## Calculated densities of states near the Fermi level for crystals of four elements

Listed here are 12 crystals of four elements together with their densities of states near the Fermi level, which were obtained from optB88-vdW calculations in SIESTA 5.4.2. Structural relaxation had been carried out separately with PBEsol, prior to the calculations reported here. No calculation is involved in the mean atomic mass, which follows from the composition given by the formula.

```
crystal             mean atomic mass (u)  DOS within 0.2 eV of the Fermi level (states/eV per atom)
Si4Ge3SnC2 (Cm)                       47                                                      0.053
Ta2WCN2 (P3m1)                        98                                                      0.115
Ba2CdHgO4 (P4/mmm)                    81                                                      0.124
CaGeBN (P4/nmm)                       34                                                      0.164
Sr2ZrNbO6 (I4/m)                      46                                                      0.235
HfTiSi2Ge2 (F222)                     71                                                      0.348
AlRuBi2O6 (P4/mmm)                    64                                                      0.370
Al4CoNiIr2 (I4mm)                     76                                                      0.376
Ta2CrCN2 (P-6m2)                      76                                                      0.457
ZrTi2TaSi4 (Cmmm)                     60                                                      0.566
Mn2Ni4HgSi (R-3m)                     72                                                      0.620
MgCu2SeS2 (P3m1)                      49                                                      0.707
```

Of all entries, Si4Ge3SnC2 has the lowest density of states near the Fermi level at 0.053 states/eV per atom, whereas MgCu2SeS2 reaches 0.707 states/eV per atom, the highest density of states near the Fermi level listed. No clear relation between the mean atomic mass and the density of states near the Fermi level is apparent in this table. Splitting the table into the 3 crystals that contain germanium and the rest gives mean values of density of states near the Fermi level of 0.188 states/eV per atom and 0.397 states/eV per atom, respectively. Close agreement in mean atomic mass between HfTiSi2Ge2 (71 u) and Mn2Ni4HgSi (72 u) is not matched by their density of states near the Fermi level, which is 0.348 states/eV per atom and 0.620 states/eV per atom.